The following table reports the Young's modulus, volume per atom and Poisson's ratio of 12 crystals of space group Cm that contain selenium. All values were computed at the PET-OMat-S level with UPET.

```
crystal        Young's modulus (GPa)  volume per atom (Å³)  Poisson's ratio
Ir3TeSe5                       115.6                  20.9             0.29
Nb3Te5Se                       101.0                  25.4             0.22
Zn4CdTe2Se2S                    58.9                  26.4             0.30
Sc2Sn2Se5                       55.6                  26.7             0.27
Sn4TeSe2S5                      53.3                  26.5             0.25
Zn2Cd6Se5S3                     48.0                  26.9             0.34
Cd12TeSe9S2                     41.5                  29.7             0.35
Ba4Y2ScAlSe10                   40.4                  30.5             0.27
Cd6Te3SeS2                      38.2                  31.6             0.35
ZnIn2Te3Se                      36.7                  33.7             0.26
Cd2Hg3Te4Se                     36.4                  35.4             0.32
Zn3PbTe2SeS                     35.1                  28.2             0.34
```

Among the crystals considered, Cd2Hg3Te4Se has the largest volume per atom (35.4 Å³) and Ir3TeSe5 the smallest (20.9 Å³). In general, a larger volume per atom is accompanied by a lower Young's modulus. One departure from the trend involves Cd6Te3SeS2 and Zn3PbTe2SeS: Cd6Te3SeS2 has the larger volume per atom of the two (31.6 Å³ versus 28.2 Å³) but the higher Young's modulus (38.2 GPa versus 35.1 GPa).